This table collects the density and mean nearest-neighbour distance of 13 crystals of space group P2_1. The values come from PBEsol calculations carried out in VASP. Unlike the other columns, the mean atomic mass requires no calculation, only the formula.

```
crystal       mean atomic mass (u)  density (g/cm³)  mean nearest-neighbour distance (Å)
LiAgCO3                       29.1              4.3                                1.537
SiGeAs2O                      53.3              4.4                                1.982
K2ZnCdO3                      43.4              4.4                                2.184
GaAsP2Se6                     68.0              4.8                                2.296
Cd3Se3O10                     45.9              5.3                                1.800
Sc2V2AlGaAs2                  54.8              5.6                                2.555
WMoSe6                        94.2              6.3                                2.388
Ru2SiC                        60.6              8.5                                2.092
PdRuSiGe                      77.1              9.3                                2.469
Ru2SiGe                       75.7              9.3                                2.412
Al2CoPt                       77.0              9.7                                2.431
CoReSi2                       75.3             10.2                                2.322
IrRuSiGe                      98.5             11.7                                2.408
```

Of all entries, IrRuSiGe has the highest density, at 11.7 g/cm³. LiAgCO3 has the lowest, at 4.3 g/cm³. Where the density is higher, the mean atomic mass is mostly higher too.

The trend does not hold for CoReSi2 against WMoSe6. Although CoReSi2 has a higher density, 10.2 g/cm³ compared with 6.3 g/cm³, its mean atomic mass of 75.3 u is lower than the 94.2 u of WMoSe6. The lower density of WMoSe6 follows from the room its atoms occupy, 24.7 Å³ per atom against 12.3 Å³ for CoReSi2. This outweighs their greater mass, since density is mean atomic mass divided by volume per atom. Crystals that contain oxygen, 4 in number, show a mean density of 4.6 g/cm³, while the others show 8.4 g/cm³.

Whether each of these crystals can be synthesised is not established by such calculations. Some of them exist only on paper.